Listed below are the electron affinity and band gap of 10 single layers that contain arsenic. The values were calculated with VASP 6.6.1 at the r2SCAN level. The crystal structures had been relaxed beforehand with PBE.

```
crystal       electron affinity (eV)  band gap (eV)
Bi2As4Te3Se6                   4.889            0.9
As2SeS2                        3.684            2.3
As2Se2S                        3.681            2.2
Si2AsP                         3.819            2.1
As4SeS5                        3.679            2.5
Ge2AsP                         3.849            1.8
As2Te3                         4.236            0.7
GeAs                           3.741            1.8
As4Se5S                        3.702            2.1
BiAsTe2Se                      4.454            0.7
```

A mean band gap of 0.8 eV is found for the 3 crystals that contain tellurium, and of 2.1 eV for the others. A larger band gap is generally accompanied by a smaller electron affinity, although the trend is not strict. This tendency is not followed by Bi2As4Te3Se6 and As2Te3. Although the band gap of Bi2As4Te3Se6 is larger (0.9 eV against 0.7 eV), its electron affinity of 4.889 eV is larger than the 4.236 eV of As2Te3.